Density and maximum zone-centre phonon frequency without LO shift across a set of crystals that contain calcium

The table below gives the density and maximum zone-centre phonon frequency without LO shift of 11 crystals that contain calcium, calculated with PET-OMAD-S in UPET 0.3.1. The mean atomic mass follows from the formula of each crystal and was not calculated.

```json
[
  {"crystal": "CaH2", "structure": "fluorite", "density (g/cm³)": 1.83, "mean atomic mass (u)": 14, "max. phonon at Γ, no LO shift (cm⁻¹)": 957.01},
  {"crystal": "CaSiAsP", "structure": "I2_12_12_1", "density (g/cm³)": 3.25, "mean atomic mass (u)": 44, "max. phonon at Γ, no LO shift (cm⁻¹)": 493.74},
  {"crystal": "CaBr2", "structure": "Pnnm", "density (g/cm³)": 3.46, "mean atomic mass (u)": 67, "max. phonon at Γ, no LO shift (cm⁻¹)": 206.37},
  {"crystal": "Ca6InAu", "structure": "C2/m", "density (g/cm³)": 3.51, "mean atomic mass (u)": 69, "max. phonon at Γ, no LO shift (cm⁻¹)": 191.30},
  {"crystal": "CaCuP", "structure": "P6_3/mmc", "density (g/cm³)": 4.18, "mean atomic mass (u)": 45, "max. phonon at Γ, no LO shift (cm⁻¹)": 301.16},
  {"crystal": "Sr2CaSe3", "structure": "P-3m1", "density (g/cm³)": 4.44, "mean atomic mass (u)": 75, "max. phonon at Γ, no LO shift (cm⁻¹)": 226.80},
  {"crystal": "Ca2Zn3Te3Se2", "structure": "R3m", "density (g/cm³)": 4.48, "mean atomic mass (u)": 82, "max. phonon at Γ, no LO shift (cm⁻¹)": 266.33},
  {"crystal": "Ca2AgSn", "structure": "Amm2", "density (g/cm³)": 4.71, "mean atomic mass (u)": 77, "max. phonon at Γ, no LO shift (cm⁻¹)": 197.44},
  {"crystal": "Ca3PbO", "structure": "Pm-3m", "density (g/cm³)": 5.17, "mean atomic mass (u)": 69, "max. phonon at Γ, no LO shift (cm⁻¹)": 280.28},
  {"crystal": "SrCaSn2O6", "structure": "P4/mmm", "density (g/cm³)": 5.81, "mean atomic mass (u)": 46, "max. phonon at Γ, no LO shift (cm⁻¹)": 802.49},
  {"crystal": "CaAgGe", "structure": "P-62m", "density (g/cm³)": 5.90, "mean atomic mass (u)": 74, "max. phonon at Γ, no LO shift (cm⁻¹)": 217.92}
]
```

The maximum zone-centre phonon frequency without LO shift runs from 191.30 cm⁻¹ for Ca6InAu up to 957.01 cm⁻¹ for CaH2. As a rule, the crystals with a higher mean atomic mass have a lower maximum zone-centre phonon frequency without LO shift, though the rule is not strict. Ca2Zn3Te3Se2 and Ca6InAu run against this: Ca2Zn3Te3Se2 has the higher mean atomic mass (82 u against 69 u), yet its maximum zone-centre phonon frequency without LO shift is higher (266.33 cm⁻¹ against 191.30 cm⁻¹).